**Band gaps of crystals of space group Pm that contain oxygen**

We calculated the band gaps of 7 crystals of space group Pm that contain oxygen. The method was PBE, and the runs were done in GPAW. One point on the geometry. The structures come from an earlier relaxation with r2SCAN. Keep in mind that the mean atomic mass is not computed. It is fixed by the formula.

| crystal | mean atomic mass (u) | band gap (eV) |
|---|---|---|
| MgZn3O4 | 35.6 | 1.3 |
| HfTi2SiO8 | 35.9 | 1.8 |
| TaNbV2O10 | 38.3 | 0.7 |
| Zr2HfSiO8 | 43.1 | 2.8 |
| TaVO5 | 44.6 | 1.0 |
| LaLuAl2O6 | 46.4 | 2.2 |
| TaNbSb2O10 | 48.4 | 1.4 |

Put the mean atomic mass next to the band gap. No clear pattern shows up in this set. Zr2HfSiO8 has the largest band gap here, 2.8 eV. TaNbV2O10 has the smallest, 0.7 eV. Take the 3 crystals that contain tantalum as one group. Their band gap averages 1.0 eV. Everything else averages 2.0 eV.